This file covers 8 films that contain aluminium. Their ionisation energy, electron affinity and minimum direct gap are results of calculations with LAK in VASP 6.6.1, not measured values. Prior to these calculations, all structures had been relaxed using PBEsol.

```
crystal,crystal structure,film,ionisation energy (eV),electron affinity (eV),minimum direct gap (eV)
AlGaCu2O4(001),Pnnm,7.3 Å,4.728,3.477,1.251
AlBN2(11-20),P3m1,8.6 Å,5.321,2.267,3.058
Al3Sb2P(100),Imm2,6.3 Å,5.334,4.968,0.550
AlGaInAs3(11-20),P3m1,8.2 Å,5.375,3.833,1.804
Al6SbAs2P3(100),C2,12.0 Å,5.581,4.192,1.397
AlP(10-10),wurtzite,10.0 Å,6.105,3.665,2.650
Al3InO6(100),–,"12 Å, In at the surface",6.821,2.923,3.898
Al2O3(0001),R-3c,13.0 Å,7.085,1.443,5.643
```

A larger minimum direct gap goes, for most of the crystals, with a smaller electron affinity. The tendency does not hold for AlGaInAs3(11-20) and AlGaCu2O4(001). Although the minimum direct gap of AlGaInAs3(11-20) is larger (1.804 eV compared with 1.251 eV), its electron affinity, 3.833 eV, is larger than that of AlGaCu2O4(001), 3.477 eV. Averaged over the 3 crystals that contain phosphorus, the electron affinity is 4.275 eV, while the remaining crystals average 2.789 eV.